# Calculated lattice parameter a, lattice parameter b and density of crystals of space group Ccce

The following table summarises calculated lattice parameter a, lattice parameter b and density for 6 crystals of space group Ccce, obtained with SevenNet-0 in SevenNet. The mean atomic mass listed in the table is obtained from the formula, not from the calculations.

| crystal | a (Å) | b (Å) | mean atomic mass (u) | density (g/cm³) |
|---|---|---|---|---|
| Bi2SeO6 | 5.772 | 15.491 | 66 | 7.59 |
| PdSn4 | 6.531 | 11.787 | 116 | 7.76 |
| AuSn4 | 6.543 | 12.435 | 134 | 8.42 |
| In4Au | 6.466 | 12.388 | 131 | 8.52 |
| PtSn4 | 6.513 | 11.817 | 134 | 8.97 |
| IrSn4 | 6.470 | 11.579 | 133 | 9.23 |

The lattice parameter b and the density broadly move in opposite directions. Where the lattice parameter b is larger, the density is usually lower. A counterexample is provided by In4Au, whose lattice parameter b of 12.388 Å is larger than the 11.787 Å of PdSn4, while its density of 8.52 g/cm³ is higher than that of PdSn4, which is 7.76 g/cm³. Among all entries, the largest lattice parameter b is found for Bi2SeO6 and the smallest lattice parameter b for IrSn4, with values of 15.491 Å and 11.579 Å respectively.